**Maximum atomic spin moment and formation energy for a set of crystals of space group P2/m**

For 8 crystals of space group P2/m we tabulate the maximum atomic spin moment and formation energy. These are computed results, obtained with PBEsol using Quantum ESPRESSO. Bear in mind that the mean atomic mass is a property of the formula alone and not an output of the calculations.

| crystal | mean atomic mass (u) | max. spin moment of an atom (μB) | formation energy (eV/atom) |
|---|---|---|---|
| CoCu5 | 62.78 | 1.443 | 0.084 |
| Fe5Ni3Pt2 | 84.55 | 2.722 | -0.099 |
| FeNiPt2 | 126.17 | 3.029 | -0.113 |
| MnCoSn2 | 87.82 | 2.716 | -0.072 |
| Mn3FeF8 | 31.05 | 4.106 | -2.173 |
| Fe3Co4Ni5 | 58.06 | 2.693 | -0.049 |
| CoNi2Pd | 70.68 | 1.870 | 0.078 |
| CoNi2Pt | 92.85 | 1.815 | -0.022 |

Of the crystals listed, CoCu5 has the highest formation energy (0.084 eV/atom) and Mn3FeF8 the lowest (-2.173 eV/atom). The maximum atomic spin moment and the formation energy tend to move in opposite directions: a larger maximum atomic spin moment mostly goes with a lower formation energy. The trend does not hold for CoNi2Pd and CoNi2Pt. Although the maximum atomic spin moment of CoNi2Pd is larger (1.870 μB against 1.815 μB), its formation energy of 0.078 eV/atom is higher than the -0.022 eV/atom of CoNi2Pt. Of the crystals in the table, 5 contain cobalt. Their formation energy averages 0.004 eV/atom, against -0.795 eV/atom for the others.